The table we put together listed the maximum shift of a host atom and density of states near the Fermi level of 10 point defects in crystals that contain niobium, all calculated with PBEsol in VASP.

```
crystal     crystal structure                                                      defect  max. shift of a host atom (Å)  DOS within 0.4 eV of the Fermi level (states/eV per atom)
Nb3CN2                  P-6m2                           C-on-N antisite, cell of 24 atoms                          0.012                                                      0.439
Nb2WCN2                  P3m1                  N vacancy (next to 6 Nb), cell of 23 atoms                          0.017                                                      0.317
ZrTiNbN3                 I4mm                         Nb-on-Zr antisite, cell of 30 atoms                          0.037                                                      0.420
NbN                 NiAs type                                 N vacancy, cell of 35 atoms                          0.043                                                      0.295
Hf5NbAl2C4               P3m1  Al vacancy (next to 6 Al, 3 Hf and 3 Nb), cell of 35 atoms                          0.070                                                      0.359
TaNb2N3                 P-6m2                                Ta vacancy, cell of 23 atoms                          0.111                                                      0.280
TaNb3N4                  Pmm2                                Ta vacancy, cell of 31 atoms                          0.115                                                      0.259
Ta2NbN3                  Pmm2                  Ta vacancy (site 3 of 3), cell of 23 atoms                          0.123                                                      0.263
NbV3O8                   Cmmm                   O vacancy (site 2 of 3), cell of 23 atoms                          0.422                                                      0.507
NbRuO4                   Cmmm         O vacancy (next to 1 Nb and 2 Ru), cell of 23 atoms                          0.653                                                      0.565
```

The largest maximum shift of a host atom in the table belonged to the O vacancy in NbRuO4 (0.653 Å), and the smallest maximum shift of a host atom belonged to the C-on-N antisite in Nb3CN2 (0.012 Å). Between density of states near the Fermi level and maximum shift of a host atom we found no clear relation in this table. We grouped together the 7 crystals that contain nitrogen. Their maximum shift of a host atom averaged 0.065 Å, while the other crystals averaged 0.382 Å.